This table contains calculated values of formation energy, density of states near the Fermi level and volume per atom for 12 crystals that contain ruthenium. The calculations used PBEsol and were carried out in VASP.

```
crystal     structure  formation energy (eV/atom)  DOS within 0.2 eV of the Fermi level (states/eV per atom)  volume per atom (Å³)
CoRu2           P-62m                        0.09                                                       1.19                  12.3
MgZrAlRu        F-43m                       −0.27                                                       0.74                  16.8
GaCuRu           I4mm                        0.01                                                       0.96                  12.9
AgRu        NiAs type                        0.58                                                       1.46                  14.9
Sc4ZnGa2Ru       R-3m                       −0.59                                                       0.48                  17.4
LaRuBi2O6          R3                       −1.60                                                       0.47                  14.8
AlRhRu           Cmcm                       −0.22                                                       1.07                  13.7
Al2NiAgRu        I4mm                       −0.43                                                       0.38                  13.4
HfTiRu2N2          Pm                       −0.71                                                       0.54                  12.1
MnCoRu2Ge2       P3m1                       −0.23                                                       0.47                  12.7
CuRu3            R-3m                        0.19                                                       0.89                  13.1
VRu2N3            P-6                       −0.05                                                       0.89                   9.9
```

The largest volume per atom in the table belongs to Sc4ZnGa2Ru (17.4 Å³), the smallest to VRu2N3 (9.9 Å³). Sorting the entries by volume per atom does not produce any recognizable order in formation energy. The volume per atom is almost equal for AgRu (14.9 Å³) and LaRuBi2O6 (14.8 Å³). The formation energy, however, differs clearly: 0.58 eV/atom against −1.60 eV/atom.